### Calculated defect formation energy, maximum shift of a host atom and outward shift of the neighbours of point defects in crystals that contain tellurium

This table holds the defect formation energy, maximum shift of a host atom and outward shift of the neighbours that I calculated for 10 point defects in crystals that contain tellurium. The calculations were done with PET-OMAD-S in UPET.

| crystal | crystal structure | defect | defect formation energy (eV) | max. shift of a host atom (Å) | mean outward shift of neighbours (Å) |
|---|---|---|---|---|---|
| Pb4Te3Se | R-3m | Se-on-Te antisite (site 2 of 2), cell of 32 atoms | -0.3 | 0.104 | -0.10 |
| CdPbTe2 | R-3m | Cd-on-Pb antisite, cell of 28 atoms | 0.3 | 0.133 | -0.13 |
| HgCdTe2 | P-4m2 | Hg-on-Cd antisite, cell of 32 atoms | 0.5 | 0.011 | 0.01 |
| PtTe2 | CdI2 type | Te-on-Pt antisite, cell of 27 atoms | 0.5 | 0.230 | 0.23 |
| Sb4Te5Se | – | Te vacancy (site 2 of 3), sheet, cell of 19 atoms | 1.1 | 0.146 | -0.06 |
| Mg6Te4SeS | C2/m | Mg vacancy (site 1 of 2), cell of 35 atoms | 2.7 | 0.255 | 0.10 |
| Bi5SbTe9 | – | Te vacancy (site 5 of 9), sheet, cell of 29 atoms | 1.3 | 0.141 | -0.06 |
| Li3TlTe3 | Pm-3m | Te vacancy, cell of 27 atoms | -0.1 | 0.279 | 0.19 |
| GeSnSb2Te5 | Cm | Sb vacancy (site 1 of 2), cell of 35 atoms | 0.7 | 0.555 | 0.02 |
| NiTe | NiAs type | Te-on-Ni antisite, +0.5% biaxial strain in the (0001) plane, cell of 32 atoms | 2.5 | 0.256 | 0.21 |

- The largest outward shift of the neighbours in the table belongs to the Te-on-Pt antisite in PtTe2 (0.23 Å), the smallest to the Cd-on-Pb antisite in CdPbTe2 (-0.13 Å).
- As a rule, the outward shift of the neighbours is larger where the maximum shift of a host atom is larger, though not in every case.
- This does not hold for the Sb vacancy in GeSnSb2Te5 and the Te-on-Pt antisite in PtTe2. Although the Sb vacancy in GeSnSb2Te5 has the larger maximum shift of a host atom (0.555 Å against 0.230 Å), its outward shift of the neighbours of 0.02 Å is smaller than that of the Te-on-Pt antisite in PtTe2, 0.23 Å.

The pure elements serve as the source and sink of exchanged atoms, and the defects are neutral.